Calculations with PET-OMat-S in UPET gave the longitudinal speed of sound, elastic constant C33 and maximum zone-centre phonon frequency without LO shift of 10 crystals of space group R3m, which are collected in this table.

| crystal | longitudinal speed of sound (km/s) | C33 (GPa) | max. phonon at Γ, no LO shift (cm⁻¹) |
|---|---|---|---|
| Zr2Ti2CN3 | 8.41 | 424.05 | 625 |
| Y3AlInN5 | 6.53 | 308.23 | 599 |
| ZnGeN2 | 6.53 | 288.03 | 732 |
| CaHfPN | 5.55 | 212.80 | 438 |
| MgCdCu2O4 | 5.25 | 191.90 | 521 |
| Ga4InP5 | 5.58 | 151.74 | 372 |
| MnCuTeSe | 3.81 | 96.48 | 204 |
| AlIn6Sb4P3 | 3.86 | 87.78 | 307 |
| BeCd4Te4Se | 3.31 | 75.11 | 453 |
| LiInS2 | 3.99 | 45.30 | 389 |

No crystal in the table had a longitudinal speed of sound above that of Zr2Ti2CN3, which was 8.41 km/s, or below that of BeCd4Te4Se, which was 3.31 km/s. Where the longitudinal speed of sound was higher, the elastic constant C33 was usually higher too.

LiInS2 and MnCuTeSe went against this. With a longitudinal speed of sound of 3.99 km/s, LiInS2 exceeded MnCuTeSe, at 3.81 km/s, yet the elastic constant C33 of LiInS2 was 45.30 GPa and thus lower than the 96.48 GPa of MnCuTeSe. The 4 crystals that contain nitrogen had a mean longitudinal speed of sound of 6.75 km/s, the others one of 4.30 km/s.